# Outward shift of the neighbours and maximum shift of a host atom for a set of magnesium vacancies

For 15 magnesium vacancies I computed outward shift of the neighbours and maximum shift of a host atom at the PBE level in VASP 6.6.1. The table gives the values.

```
crystal     crystal structure                                                                  defect  mean outward shift of neighbours (Å)  max. shift of a host atom (Å)
Mg5ZnO6                  C2/m                              Mg vacancy (site 3 of 3), cell of 23 atoms                                   0.1                          0.143
MgZnSeS                  P3m1                     Mg vacancy (next to 1 S and 3 Se), cell of 47 atoms                                  -0.2                          0.221
MgHgS2                    R3m                                            Mg vacancy, cell of 27 atoms                                   0.0                          0.153
MgAl3B8                P6/mmm                                            Mg vacancy, cell of 47 atoms                                   0.0                          0.048
Mg3FeB8                  Cmmm                              Mg vacancy (site 2 of 2), cell of 23 atoms                                   0.0                          0.079
MgTi2O5                  Cmcm                                            Mg vacancy, cell of 47 atoms                                   0.1                          0.162
Mg2AsI                    R3m                              Mg vacancy (4-fold site), cell of 27 atoms                                   0.3                          0.340
MgZn2             cubic Laves                                            Mg vacancy, cell of 23 atoms                                   0.0                          0.140
MgZnSe2                  P3m1                              Mg vacancy (site 2 of 3), cell of 35 atoms                                  -0.1                          0.160
MgZn2CdSe4              P-42m                                            Mg vacancy, cell of 31 atoms                                  -0.1                          0.173
MgZnO2                     Cm   Mg vacancy, −2% biaxial strain in the (10-10) plane, cell of 31 atoms                                   0.2                          0.262
Mg3Cd3SeS5               P3m1                     Mg vacancy (next to 1 S and 3 Se), cell of 35 atoms                                   0.0                          0.079
MgTe                 wurtzite  Mg vacancy, −0.5% biaxial strain in the (0001) plane, cell of 35 atoms                                  -0.1                          0.132
Mg4TeSeS2                P3m1                     Mg vacancy (next to 3 S and 1 Te), cell of 31 atoms                                   0.0                          0.327
MgPb3Se4                 R-3m                                            Mg vacancy, cell of 31 atoms                                   0.1                          0.157
```

I find the largest maximum shift of a host atom for the Mg vacancy in Mg2AsI (0.340 Å) and the smallest for the Mg vacancy in MgAl3B8 (0.048 Å). No clear connection between the maximum shift of a host atom and the outward shift of the neighbours shows up in these results.